For this report I calculated the maximum atomic spin moment, density of states near the Fermi level and Fermi velocity of 10 crystals of two elements, using PBEsol in FLEUR MaX-R8.1, and the results are gathered in the table below. Prior to the calculations reported here, each structure was relaxed with PBE. The mean atomic mass is fixed by the formula, so it is not one of the calculated results.

| crystal | structure | mean atomic mass (u) | max. spin moment of an atom (μB) | DOS within 0.2 eV of the Fermi level (states/eV per atom) | mean Fermi velocity (×10⁵ m/s) |
|---|---|---|---|---|---|
| Ni2Pt | Immm | 104 | 0.740 | 1.542 | 2.626 |
| Mn2Pt | Immm | 102 | 3.532 | 1.034 | 2.838 |
| Ni3Au | Cu3Au type | 93 | 0.565 | 1.756 | 2.135 |
| MnTe | rock salt | 91 | 4.240 | 0.636 | 5.266 |
| CoPd | C2/m | 83 | 1.966 | 1.196 | 2.602 |
| CoRh | C2/m | 81 | 1.761 | 1.630 | 2.585 |
| CrAs | NiAs type | 63 | 2.445 | 0.616 | 4.082 |
| FeCo | WC type | 57 | 2.423 | 1.539 | 2.165 |
| FeNi | C2/m | 57 | 2.658 | 0.868 | 3.038 |
| MnP | NiAs type | 43 | 1.928 | 0.830 | 3.170 |

There is a general tendency for the maximum atomic spin moment to be smaller where the density of states near the Fermi level is higher. One exception concerns Mn2Pt and CrAs. The density of states near the Fermi level is higher for Mn2Pt (1.034 states/eV per atom) than for CrAs (0.616 states/eV per atom), while the maximum atomic spin moment of Mn2Pt, at 3.532 μB, is larger than that of CrAs, at 2.445 μB.